Using GPAW 26.7.0 with r2SCAN, we computed the maximum gap near the Fermi level and defect formation energy for a set of 14 point defects in crystals that contain magnesium, listed in the table that follows.

| crystal | crystal structure | defect | max. gap near the Fermi level (eV) | defect formation energy (eV) |
|---|---|---|---|---|
| MgZnCd4Se6 | Cm | Mg interstitial, cell of 37 atoms | 0.87 | 0.500 |
| MgSn2Se2S | P-3m1 | Mg vacancy, cell of 23 atoms | 0.34 | 2.197 |
| MgZnCd2S4 | Pm | Cu interstitial, cell of 33 atoms | 1.73 | 2.603 |
| MgCd4Te2Se3 | Cm | Te vacancy (next to 4 Cd), cell of 29 atoms | 1.61 | 2.744 |
| MgCd3Se2S2 | Cmm2 | Cd interstitial, cell of 33 atoms | 1.16 | 2.764 |
| MgCd4Te4Se | Cm | Kr interstitial, cell of 31 atoms | 1.24 | 2.783 |
| MgCd2S3 | P3m1 | S vacancy (next to 4 Cd), cell of 23 atoms | 1.63 | 3.173 |
| Mg4SiGeO8 | P3m1 | O vacancy (site 1 of 4), cell of 27 atoms | 3.99 | 4.301 |
| MgSiN2 | Pna2_1 | Si-on-Mg antisite, cell of 32 atoms | 2.58 | 4.782 |
| Mg4SiSnO8 | F-43m | Sn-on-Mg antisite, cell of 28 atoms | 1.88 | 5.981 |
| Mg2Hf3O8 | P6_3mc | Mg vacancy (4-fold site), cell of 25 atoms | 3.76 | 8.671 |
| MgAlInO4 | Imma | In vacancy, cell of 27 atoms | 3.01 | 8.686 |
| MgZn2O3 | R3 | Mg vacancy (site 1 of 2), cell of 23 atoms | 1.99 | 8.757 |
| MgV2O6 | C2/m | V vacancy, cell of 26 atoms | 2.15 | 11.732 |

Sorting the table by defect formation energy shows that the maximum gap near the Fermi level mostly increases along with it, in the sense that a higher defect formation energy tends to go with a larger maximum gap near the Fermi level. An exception to this trend shows up with the Mg vacancy in MgZn2O3 and the O vacancy in Mg4SiGeO8. Although the Mg vacancy in MgZn2O3 has the higher defect formation energy of the two (8.757 eV against 4.301 eV), its maximum gap near the Fermi level is smaller, at 1.99 eV against 3.99 eV. Take the Mg vacancy in Mg2Hf3O8 and the Mg vacancy in MgZn2O3. Their defect formation energy is almost the same, 8.671 eV and 8.757 eV, but the maximum gap near the Fermi level comes out clearly different, 3.76 eV and 1.99 eV. The O vacancy in Mg4SiGeO8 stands out with the largest maximum gap near the Fermi level in the table (3.99 eV), and the Mg vacancy in MgSn2Se2S has the smallest maximum gap near the Fermi level (0.34 eV).

The defects are neutral, and their energies refer to atoms exchanged with the pure elements.